## Calculated elastic constant C12, formation energy and Young's modulus for crystals of space group I-4m2

This table records the calculated elastic constant C12, formation energy and Young's modulus for 13 crystals of space group I-4m2. All calculations were done with MACE-MPA-0 in MACE.

```
crystal     C12 (GPa)  formation energy (eV/atom)  Young's modulus (GPa)
AlIn2Sb3         19.1                     −0.1277                  50.14
Ge4Pb            24.3                      0.1417                  55.69
In3Sb2P          24.6                     −0.1281                  49.83
Zn4CdS5          28.9                     −0.7735                  71.71
LaTaGe2O8        59.5                     −2.4614                 169.99
LuNbSi2O8        63.9                     −3.0554                 231.15
HfSiGeSnO8       75.0                     −2.5026                 201.30
HfGeO4           93.2                     −2.6630                 167.34
Cu3Pd3Sb2       100.1                     −0.2170                  80.52
HfCoNiSi2       104.8                     −0.7576                 222.08
Hf4CN           117.0                     −0.9659                 231.08
NiPtSi          140.8                     −0.6074                 138.87
ZrCoMoSi2       168.5                     −0.4923                 124.65
```

A higher Young's modulus tended to go with a lower formation energy in this set. Comparing HfCoNiSi2 with HfGeO4 went against the tendency: the Young's modulus of HfCoNiSi2 was higher (222.08 GPa against 167.34 GPa), yet its formation energy was higher (−0.7576 eV/atom against −2.6630 eV/atom). Ge4Pb and In3Sb2P were a further exception: Ge4Pb had the higher Young's modulus of the two (55.69 GPa against 49.83 GPa), yet its formation energy was higher than that of In3Sb2P (0.1417 eV/atom against −0.1281 eV/atom). The highest formation energy in the table was found for Ge4Pb (0.1417 eV/atom), the lowest formation energy for LuNbSi2O8 (−3.0554 eV/atom). With a Young's modulus of 231.15 GPa for LuNbSi2O8 and 231.08 GPa for Hf4CN, the two crystals were close in Young's modulus, yet their formation energy came out clearly apart, at −3.0554 eV/atom and −0.9659 eV/atom.